Data set of sheets that contain selenium with energy above the bulk and mean nearest-neighbour distance

This table lists 10 sheets that contain selenium with their energy above the bulk and mean nearest-neighbour distance. All values were calculated with SevenNet-l3i5+D3(BJ) in SevenNet.

| crystal | form | energy above the bulk (J/m²) | mean nearest-neighbour distance (Å) |
|---|---|---|---|
| MoSeS | 3 layers | 0.540 | 2.4501 |
| Bi2Se3 | 3 layers | 0.391 | 2.9032 |
| WSe2 | single layer | 0.576 | 2.5416 |
| SnSb2Te2Se2 | single layer | 0.455 | 2.9185 |
| HfSe2 | 5 layers | 0.445 | 2.6702 |
| AlSe | 4 layers | 0.311 | 2.4769 |
| Ga6TeSe5 | single layer | 0.293 | 2.4811 |
| ZrSe2 | 4 layers | 0.464 | 2.6943 |
| ZrHfSeS5 | 2 layers | 0.347 | 2.3780 |
| HfSeS | 2 layers | 0.429 | 2.5924 |

Knowing the energy above the bulk of a crystal here says little about its mean nearest-neighbour distance. At the top end of the mean nearest-neighbour distance range stands SnSb2Te2Se2 with 2.9185 Å. The bottom end is ZrHfSeS5 with 2.3780 Å.